The following table gathers the maximum gap near the Fermi level and defect formation energy of 11 point defects in crystals that contain carbon. All values come from calculations with PBE, carried out in GPAW 26.7.0.

| crystal | crystal structure | defect | max. gap near the Fermi level (eV) | defect formation energy (eV) |
|---|---|---|---|---|
| SrCaC2O6 | Pmc2_1 | Ca vacancy, cell of 39 atoms | 5.23 | 8.8 |
| TiSiC2 | P3m1 | Si vacancy, cell of 35 atoms | 0.76 | 7.0 |
| Si4GeC5 | Cm | C vacancy (site 3 of 5), cell of 29 atoms | 1.21 | 4.2 |
| TiSi5C6 | P3m1 | Ti vacancy, cell of 47 atoms | 0.89 | 4.2 |
| GeC | wurtzite | C vacancy, cell of 47 atoms | 0.99 | 3.6 |
| SiC | P3m1 | C vacancy (site 4 of 5), cell of 39 atoms | 0.59 | 3.4 |
| Al4C3 | C2/m | C vacancy (5-fold site), +1.2% biaxial strain in the (11-20) plane, cell of 27 atoms | 0.92 | 2.5 |
| Si5SnC6 | P3m1 | H interstitial, cell of 37 atoms | 1.17 | 2.2 |
| MnCO3 | R-3c | Mn vacancy, cell of 39 atoms | 1.22 | 1.9 |
| SrC2 | I4/mmm | H interstitial, cell of 25 atoms | 1.61 | 0.6 |
| ZrSiC2 | P3m1 | Zr-on-Si antisite (site 1 of 3), cell of 36 atoms | 0.62 | -0.8 |

In the table, the Ca vacancy in SrCaC2O6 has the largest maximum gap near the Fermi level and the C vacancy in SiC the smallest, with values of 5.23 eV and 0.59 eV respectively. For these crystals, knowing the defect formation energy tells us little about the maximum gap near the Fermi level, since the two are not clearly related here.

The defect energies are for neutral defects, with atoms exchanged with the pure elements.